Collected here are the density and volume per atom of 13 crystals of space group Pmm2 that contain tin, as obtained from PBE calculations in the unnamed plane-wave code. The mean atomic mass in the table is not a result of the calculations but follows from the formula.

| crystal | density (g/cm³) | volume per atom (Å³) | mean atomic mass (u) |
|---|---|---|---|
| InAg6Sn | 9.2 | 19.823 | 110 |
| WSnO5 | 6.8 | 13.390 | 55 |
| Si3SnO8 | 5.0 | 9.165 | 28 |
| VSnPbC | 7.0 | 22.933 | 97 |
| LaGdGe2Sn2 | 7.0 | 26.925 | 113 |
| Zn3Ag3Sn2 | 8.1 | 19.484 | 95 |
| TiSnPb2S6 | 4.8 | 26.583 | 77 |
| In3CuAu2PdSn | 10.4 | 20.446 | 128 |
| SrSn2PbO6 | 7.4 | 14.107 | 63 |
| ZrTiSn2O6 | 5.4 | 14.456 | 47 |
| AlAg6Sn | 9.0 | 18.298 | 99 |
| VSn11O24 | 6.6 | 12.213 | 48 |
| BaSrSnPbO6 | 7.1 | 15.188 | 65 |

On the whole, a higher mean atomic mass goes with a higher density in this table. For LaGdGe2Sn2 and Zn3Ag3Sn2 the tendency does not hold. With 113 u, the mean atomic mass of LaGdGe2Sn2 is higher than the 95 u of Zn3Ag3Sn2, yet its density, 7.0 g/cm³, is lower than 8.1 g/cm³. The lower density of LaGdGe2Sn2 compared with Zn3Ag3Sn2, in spite of its heavier atoms, comes from the larger space each atom takes up. With a volume per atom of 26.925 Å³ against 19.484 Å³, the volume term outweighs the mass term.